### Table of Fermi velocity and density of states near the Fermi level, crystals of three elements

Below, 10 crystals of three elements with their Fermi velocity and density of states near the Fermi level, each value calculated at the LDA level in FLEUR MaX-R8.1. All calculations use structures relaxed previously with PBE.

```
crystal,mean Fermi velocity (×10⁵ m/s),DOS within 0.2 eV of the Fermi level (states/eV per atom)
MnCoNi2 (Pmmm),1.930,1.412
Fe2CoNi (P4/mmm),2.237,1.284
LiSc2Pt (Heusler),2.371,0.728
HfNbN2 (P3m1),2.827,0.679
TiCoCu2 (Pmmm),3.029,0.673
Ba2InBi (Amm2),3.080,0.646
Co2AgIr (P3m1),3.190,0.916
Ta2AlGa (Cmmm),5.465,0.416
MgNiBi (half-Heusler),6.543,0.487
Ga2TeS (R-3m),8.034,0.458
```

The highest density of states near the Fermi level in the table belongs to MnCoNi2 (1.412 states/eV per atom), the lowest to Ta2AlGa (0.416 states/eV per atom). Sorting by density of states near the Fermi level roughly reverses the order by Fermi velocity, with a higher density of states near the Fermi level usually meaning a lower Fermi velocity. Co2AgIr goes against this: its density of states near the Fermi level is higher than that of HfNbN2 (0.916 states/eV per atom against 0.679 states/eV per atom), yet its Fermi velocity is higher (3.190 ×10⁵ m/s against 2.827 ×10⁵ m/s). The 4 crystals that contain cobalt have a mean density of states near the Fermi level of 1.071 states/eV per atom, the rest a mean of 0.569 states/eV per atom.